We calculated defect formation energy, maximum shift of a host atom and outward shift of the neighbours for 7 point defects in crystals that contain zirconium. The method was SevenNet-0, and the program was SevenNet.

```
crystal     crystal structure                                                                              defect  defect formation energy (eV)  max. shift of a host atom (Å)  mean outward shift of neighbours (Å)
ZrAlB4                   Pmmm                                                 Al-on-Zr antisite, cell of 24 atoms                          2.82                          0.141                                 -0.09
BaZrO3                 P4/mmm  O vacancy (site 2 of 2), +1.5% biaxial strain in the (001) plane, cell of 29 atoms                          6.28                          0.110                                  0.04
ZrTaC2                   R-3m                                                         C vacancy, cell of 27 atoms                          1.27                          0.092                                  0.07
ZrHfN2                     Pm                                          Hf vacancy (site 1 of 3), cell of 23 atoms                          2.97                          0.138                                  0.13
Zr3HfO8                  Pmm2                                           O vacancy (site 5 of 6), cell of 23 atoms                          6.25                          0.245                                  0.14
ZrHf4N5                   R3m                                          Hf vacancy (site 2 of 4), cell of 29 atoms                          2.23                          0.275                                  0.25
ZrTi2Pb3O9               P4mm                                           O vacancy (site 4 of 6), cell of 29 atoms                          4.55                          0.468                                  0.47
```

The O vacancy in ZrTi2Pb3O9 has the largest maximum shift of a host atom in the table, at 0.468 Å. The C vacancy in ZrTaC2 has the smallest, at 0.092 Å. Crystals with a larger outward shift of the neighbours mostly have a larger maximum shift of a host atom as well. The C vacancy in ZrTaC2 and the Al-on-Zr antisite in ZrAlB4 go against the tendency. The outward shift of the neighbours is larger for the C vacancy in ZrTaC2, at 0.07 Å against -0.09 Å. Its maximum shift of a host atom is still smaller, at 0.092 Å against 0.141 Å. For the 3 crystals that contain oxygen, the mean maximum shift of a host atom is 0.274 Å. For the rest it is 0.162 Å.

All defects are treated as neutral. The energies refer to exchange of atoms with the pure elements.